We calculated the maximum atomic spin moment, density and volume per atom for 6 crystals that contain nitrogen with PBEsol in VASP. The results are given in the table. We obtained the mean atomic mass from the formula of each crystal, not from the calculations.

```
crystal,structure,mean atomic mass (u),max. spin moment of an atom (μB),density (g/cm³),volume per atom (Å³)
Hf3Ti3Cr2N8,Immm,56,2.35,9.258,10.0
Zr3CrN4,R-3m,48,2.01,7.264,10.9
SrFeNO2,P4/mmm,38,1.92,5.732,11.0
Zr3VN4,Pm-3m,48,1.49,7.047,11.2
Fe2Mo2N,P4/mmm,64,0.55,9.291,11.4
Mg4ReN4,P-43m,38,1.14,5.040,12.4
```

When the crystals were compared by mean atomic mass and by density, a higher mean atomic mass was mostly matched by a higher density. The density was highest for Fe2Mo2N and lowest for Mg4ReN4, with values of 9.291 g/cm³ and 5.040 g/cm³.